## Films that contain carbon: density of states near the Fermi level and surface energy

The table lists the density of states near the Fermi level and surface energy of 15 films that contain carbon, as calculated with PBE in CP2K 2026.2.

```
crystal        crystal structure    film  DOS within 0.2 eV of the Fermi level (states/eV per atom)  surface energy (J/m²)
WMoC2(100)                  Imm2   7.3 Å                                                       0.39                   3.58
LiBC5(010)                  Amm2   3.8 Å                                                       0.18                   3.48
Ta5NbC6(010)                C2/m   9.5 Å                                                       0.38                   3.37
V2C(010)                    Pbcn   5.7 Å                                                       1.05                   3.36
MoC(11-20)               WC type   8.7 Å                                                       0.46                   3.32
TiVC2(11-20)                R-3m   6.0 Å                                                       0.48                   3.23
HfWC(11-20)                 P3m1   6.2 Å                                                       0.64                   3.01
Ti2C(11-20)                 R-3m   4.6 Å                                                       1.18                   2.90
ScVC2(10-10)                R-3m   5.3 Å                                                       0.60                   2.88
NbC(110)             zinc blende  13.7 Å                                                       0.47                   1.92
HfC(001)               rock salt  16.1 Å                                                       0.13                   1.90
Hf2TiCN2(010)               Imm2   6.8 Å                                                       0.30                   1.54
Ti5C2N3(010)                Immm   6.4 Å                                                       0.34                   1.37
Nb5CN4(001)                 I4/m   8.8 Å                                                       0.49                   1.18
SiGeC(11-20)                P3m1   8.3 Å                                                       0.33                   0.74
```

The surface energy shows no clear dependence on the density of states near the Fermi level among these crystals. Crystals that contain nitrogen, 3 in number, average 1.36 J/m² in surface energy, while the remaining crystals average 2.81 J/m².